Formation energy, minimum direct gap and mean nearest-neighbour distance of crystals that contain zinc from calculation

In the following table you will find 15 crystals that contain zinc together with their formation energy, minimum direct gap and mean nearest-neighbour distance. All of these numbers were calculated with PBE in VASP.

```
crystal            formation energy (eV/atom)  minimum direct gap (eV)  mean nearest-neighbour distance (Å)
MgZn3CdTe5 (R3m)                      -0.5286                     0.83                                 2.71
Zn4HgTe5 (Imm2)                       -0.3958                     0.53                                 2.69
ZrZnTl2S4 (C2/m)                      -0.8547                     1.10                                 2.65
ZnPb2S3 (P3m1)                        -0.4652                     1.60                                 2.58
Zn3Te2S (I-4m2)                       -0.5270                     0.96                                 2.54
MgZnSe2 (P6_3mc)                      -0.9665                     1.55                                 2.51
Zn3Cd2S5 (R3m)                        -0.7063                     1.30                                 2.41
Zn3Be2SeS4 (R3m)                      -0.8087                     1.97                                 2.22
Zn3SO2 (Cmc2_1)                       -1.1851                     1.23                                 2.07
La2TiZnO6 (R-3)                       -2.9817                     3.08                                 2.07
MgZnSn4O10 (Amm2)                     -1.7108                     1.38                                 2.04
MgZn3Cd2O6 (Cm)                       -1.4768                     0.58                                 2.03
MgZnF4 (P-42_1m)                      -2.9216                     4.98                                 2.02
Zn3Ga2O6 (R3m)                        -1.5863                     0.88                                 1.98
ZnCdSiO4 (Pmma)                       -1.6790                     1.07                                 1.89
```

On the whole, the mean nearest-neighbour distance is larger where the formation energy is higher, though not in every case. The tendency does not hold for Zn3Ga2O6 and La2TiZnO6. The formation energy of Zn3Ga2O6 is -1.5863 eV/atom and that of La2TiZnO6 is -2.9817 eV/atom, but the mean nearest-neighbour distance of Zn3Ga2O6, 1.98 Å, is smaller than the 2.07 Å of La2TiZnO6. I find the largest mean nearest-neighbour distance for MgZn3CdTe5, 2.71 Å, and the smallest for ZnCdSiO4, 1.89 Å.